Computed longitudinal speed of sound and density of crystals of space group R3 that contain oxygen

We calculate the longitudinal speed of sound and density of 8 crystals of space group R3 that contain oxygen with SevenNet-l3i5, using SevenNet 0.13.0, and collect the results below.

```
crystal      longitudinal speed of sound (km/s)  density (g/cm³)
VAl6GaO12                                  9.35              4.3
Sc3AlGa4O12                                7.62              5.0
LuSc2AlO6                                  6.97              5.7
CaSc2HfO6                                  6.75              5.3
ScGaIn2O6                                  6.49              6.0
LaLuYScO6                                  5.79              5.6
Al4GaBi3O12                                5.73              7.6
CdBiO3                                     4.08              8.1
```

At 8.1 g/cm³, the density of CdBiO3 is the highest in the set. VAl6GaO12 has the lowest, 4.3 g/cm³. Crystals with a higher density mostly have a lower longitudinal speed of sound. The trend fails for LuSc2AlO6 against CaSc2HfO6: LuSc2AlO6 leads in density (5.7 g/cm³ against 5.3 g/cm³), but its longitudinal speed of sound is higher (6.97 km/s against 6.75 km/s).